# Ionisation energy, band gap and electron affinity for a set of films with (110) faces

Here are calculated values for 14 films with (110) faces, covering ionisation energy, band gap and electron affinity, obtained with MS2 using VASP 6.6.1. These calculations start from structures that had already been relaxed with PBEsol.

<table>
<tr><th>crystal</th><th>crystal structure</th><th>film</th><th>ionisation energy (eV)</th><th>band gap (eV)</th><th>electron affinity (eV)</th></tr>
<tr><td>Sc3AlInN5(110)</td><td>I4mm</td><td>8.9 Å</td><td>3.9</td><td>1.03</td><td>2.8</td></tr>
<tr><td>SiGe(110)</td><td>zinc blende</td><td>17.7 Å, H-capped</td><td>4.7</td><td>1.21</td><td>3.5</td></tr>
<tr><td>GePbSeS(110)</td><td>Pmn2_1</td><td>7.6 Å</td><td>4.3</td><td>0.74</td><td>3.6</td></tr>
<tr><td>Cu5I2Cl3(110)</td><td>–</td><td>9 Å, I at the surface</td><td>4.7</td><td>0.98</td><td>3.7</td></tr>
<tr><td>CdTe(110)</td><td>–</td><td>14 Å, Te at the surface</td><td>5.4</td><td>1.52</td><td>3.8</td></tr>
<tr><td>InCuSe2(110)</td><td>I-42d</td><td>4.1 Å</td><td>5.4</td><td>1.47</td><td>3.9</td></tr>
<tr><td>Cu5Br2Cl3(110)</td><td>–</td><td>9 Å, Br at the surface</td><td>5.2</td><td>1.25</td><td>3.9</td></tr>
<tr><td>CuCl(110)</td><td>–</td><td>9 Å, Cl at the surface</td><td>5.2</td><td>1.28</td><td>3.9</td></tr>
<tr><td>BC2N(110)</td><td>P222_1</td><td>5.1 Å</td><td>5.8</td><td>1.80</td><td>4.0</td></tr>
<tr><td>Cu5Cl3F2(110)</td><td>–</td><td>9 Å, F at the surface</td><td>4.7</td><td>0.74</td><td>4.0</td></tr>
<tr><td>BN(110)</td><td>zinc blende</td><td>6.4 Å</td><td>6.7</td><td>2.64</td><td>4.0</td></tr>
<tr><td>SiS2(110)</td><td>I-42d</td><td>11.4 Å</td><td>7.0</td><td>2.78</td><td>4.2</td></tr>
<tr><td>CdGeAs2(110)</td><td>I-42d</td><td>8.4 Å</td><td>5.1</td><td>0.69</td><td>4.4</td></tr>
<tr><td>AlAs(110)</td><td>zinc blende</td><td>14.1 Å</td><td>5.6</td><td>1.12</td><td>4.5</td></tr>
</table>

The band gap is largest for SiS2(110), at 2.78 eV, and smallest for CdGeAs2(110), at 0.69 eV. On the whole, a higher ionisation energy goes along with a larger band gap in this set. This does not hold for CdGeAs2(110) and Sc3AlInN5(110): the ionisation energy of CdGeAs2(110) is higher (5.1 eV compared with 3.9 eV), but its band gap is smaller, 0.69 eV against 1.03 eV. The mean band gap is 0.88 eV over the 3 crystals that contain germanium and 1.51 eV over the others.